## Results for crystals that contain tungsten: Poisson's ratio, longitudinal speed of sound, maximum zone-centre phonon frequency without LO shift and transverse speed of sound

For 18 crystals that contain tungsten, the Poisson's ratio, longitudinal speed of sound, maximum zone-centre phonon frequency without LO shift and transverse speed of sound were calculated with PET-OMAD-S using UPET, and the results are collected in the table below. It should be borne in mind that calculations of this kind leave open whether each crystal can be made, as some exist only on paper.

```
crystal,structure,Poisson's ratio,longitudinal speed of sound (km/s),"max. phonon at Γ, no LO shift (cm⁻¹)",transverse speed of sound (km/s)
Ta2WMo2,C2/m,0.353,4.7,228.61,2.2
WMoN2,Pmm2,0.346,6.2,539.79,3.0
ZrCu2WO6,R-3,0.346,6.4,790.17,3.1
VWPC,R3m,0.343,5.9,712.42,2.9
TaW3N4,Amm2,0.322,5.8,551.66,3.0
ScWO4,Cmmm,0.302,6.9,814.44,3.7
NbW2CN2,Amm2,0.272,6.6,657.01,3.7
WO3,P4/nmm,0.268,6.6,1023.66,3.7
Al2W3Mo3,R32,0.266,5.8,345.51,3.3
VWN2,P-6m2,0.260,7.1,595.07,4.1
TaVWP3,Cm,0.249,6.1,444.10,3.5
La2WO6,Ccce,0.248,3.1,895.87,1.8
Li2WGeO6,R-3,0.236,6.8,888.15,4.0
W2MoSi6,C222,0.235,6.7,410.84,3.9
NbAl10W,R-3,0.199,7.0,386.30,4.3
NbW2Si4Ge2,C2/m,0.198,6.3,374.27,3.9
WSiGe,I4mm,0.195,6.0,356.51,3.7
VW4Si10,I4/mmm,0.186,6.9,424.05,4.3
```

As a rule, though not in every case, the Poisson's ratio is lower where the transverse speed of sound is higher. Compare ScWO4 with La2WO6: the former has the higher transverse speed of sound, at 3.7 km/s against 1.8 km/s, but its Poisson's ratio of 0.302 is higher than the 0.248 of La2WO6.